Here we look at 8 crystals of space group F-43m. The table shows their elastic constant C12 and shear modulus. We calculated these values with SevenNet-l3i5, using SevenNet 0.13.0. The average atomic mass is given for reference. It follows from the formula of each crystal.

| crystal | C12 (GPa) | shear modulus (GPa) | mean atomic mass (u) |
|---|---|---|---|
| SrTiGaIr | 107 | 32 | 99.4 |
| ZnAl4CdO8 | 154 | 75 | 29.6 |
| Na2AlIn | 26 | 8 | 46.9 |
| MgZrZnRu | 101 | 18 | 70.5 |
| LiAlNi4Se8 | 62 | 20 | 64.3 |
| VFeNiGe | 216 | 38 | 59.5 |
| SiCO4 | 173 | 72 | 17.3 |
| YCu4Au | 101 | 38 | 90.0 |

The elastic constant C12 and the shear modulus tend to move together. Where the elastic constant C12 is higher, the shear modulus is usually higher too. A few crystals may not follow this. The trend has exceptions, and VFeNiGe and ZnAl4CdO8 are one example. VFeNiGe has a higher elastic constant C12 than ZnAl4CdO8 (216 GPa versus 154 GPa). Still, the shear modulus of VFeNiGe is lower (38 GPa versus 75 GPa). Some crystals contain aluminium. There are 3 of them. On average, their elastic constant C12 is 81 GPa. For the others, the average is 140 GPa. The elastic constant C12 is highest for VFeNiGe. Its value is 216 GPa. The elastic constant C12 is lowest for Na2AlIn. Its value is 26 GPa.

A calculation does not prove that a crystal can be made. Some of these crystals exist only on paper.